The table below lists the lattice parameter c and minimum direct gap of 6 crystals of space group P-4m2 that contain oxygen, calculated with optB88-vdW in CP2K.

```json
[
  {"crystal": "LuTaO4", "c (Å)": 5.342, "minimum direct gap (eV)": 2.7},
  {"crystal": "YTaO4", "c (Å)": 5.391, "minimum direct gap (eV)": 2.8},
  {"crystal": "ZrHfO4", "c (Å)": 5.208, "minimum direct gap (eV)": 4.3},
  {"crystal": "TaAlO4", "c (Å)": 5.181, "minimum direct gap (eV)": 3.1},
  {"crystal": "LaTaO4", "c (Å)": 5.774, "minimum direct gap (eV)": 2.7},
  {"crystal": "ScTaO4", "c (Å)": 5.203, "minimum direct gap (eV)": 3.0}
]
```

Where the lattice parameter c is larger, the minimum direct gap is mostly smaller. For YTaO4 (lattice parameter c 5.391 Å, minimum direct gap 2.8 eV) and LuTaO4 (lattice parameter c 5.342 Å, minimum direct gap 2.7 eV), the tendency fails: the larger lattice parameter c belongs to YTaO4, yet its minimum direct gap is larger.